### Table of maximum zone-centre phonon frequency without LO shift, static permittivity, electronic permittivity and birefringence for crystals that contain aluminium

Below are the maximum zone-centre phonon frequency without LO shift, static permittivity, electronic permittivity and birefringence of 9 crystals that contain aluminium. All values come from calculations with r2SCAN in the unnamed plane-wave code.

| crystal | structure | max. phonon at Γ, no LO shift (cm⁻¹) | static relative permittivity | electronic relative permittivity | birefringence, extraordinary less ordinary index |
|---|---|---|---|---|---|
| ZnAlGaO4 | R3m | 751.4 | 13 | 3.619 | 0.025 |
| Al4C3 | R-3m | 883.5 | 16 | 7.239 | 0.201 |
| Al3InAs4 | P-43m | 368.0 | 11 | 8.995 | 0.000 |
| AlIn3P4 | P-43m | 393.9 | 12 | 8.924 | 0.000 |
| AlAgS2 | P6_3/mmc | 494.0 | 9 | 6.354 | 0.248 |
| AlP | zinc blende | 439.4 | 9 | 7.324 | 0.000 |
| Sc2AlGaN4 | I-4 | 656.9 | 11 | 5.692 | -0.023 |
| Al4AsP3 | R3m | 465.2 | 10 | 7.532 | 0.001 |
| AlN | rock salt | 466.8 | 18 | 4.749 | 0.000 |

The electronic permittivity mostly runs against the maximum zone-centre phonon frequency without LO shift: crystals with a higher maximum zone-centre phonon frequency without LO shift generally show a lower electronic permittivity. An exception can be seen in Al4C3 and AlN. With a maximum zone-centre phonon frequency without LO shift of 883.5 cm⁻¹ against 466.8 cm⁻¹, Al4C3 has the higher maximum zone-centre phonon frequency without LO shift, and still its electronic permittivity is higher: 7.239 against 4.749 for AlN. Averaged over the 3 crystals that contain phosphorus, the electronic permittivity comes to 7.927, compared with 6.108 for the rest.